### Films with (001) faces: ionisation energy, electron affinity and minimum direct gap

The table lists ionisation energy, electron affinity and minimum direct gap for 11 films with (001) faces, calculated with PBE in VASP.

```
crystal        crystal structure                     film  ionisation energy (eV)  electron affinity (eV)  minimum direct gap (eV)
CaMgH4(001)               P2_1/m                   12.0 Å                     4.9                     2.2                     3.34
ZrO2(001)               P4_2/mnm                    8.2 Å                     5.2                     2.2                     3.03
SnF2(001)               P4_12_12                   10.7 Å                     5.6                     2.3                     3.29
CsTl2Cl3(001)                  –  11 Å, Tl at the surface                     6.2                     2.8                     3.39
YN(001)                rock salt                    9.8 Å                     3.2                     2.9                     0.28
Si3Ge(001)                  P2/m         13.5 Å, H-capped                     4.4                     3.7                     0.70
Na3AsS4(001)             P-42_1c                   10.8 Å                     6.0                     4.1                     1.84
TiO2(001)               I4_1/amd                   14.6 Å                     6.2                     4.8                     1.76
Ti3S2O4(001)                   –    9 Å, S at the surface                     6.1                     5.5                     0.73
Ga2O3(001)                  C2/m                   17.1 Å                     6.8                     5.8                     0.96
ZnSnO3(001)                 C2/m                   15.3 Å                     7.7                     6.1                     1.63
```

A larger electron affinity generally goes with a higher ionisation energy here, though not in every case. An exception: YN(001) has a larger electron affinity than ZrO2(001) (2.9 eV against 2.2 eV), yet its ionisation energy is lower (3.2 eV against 5.2 eV). Crystals that contain oxygen (5 in the table) average 6.4 eV in ionisation energy, while the others average 5.0 eV.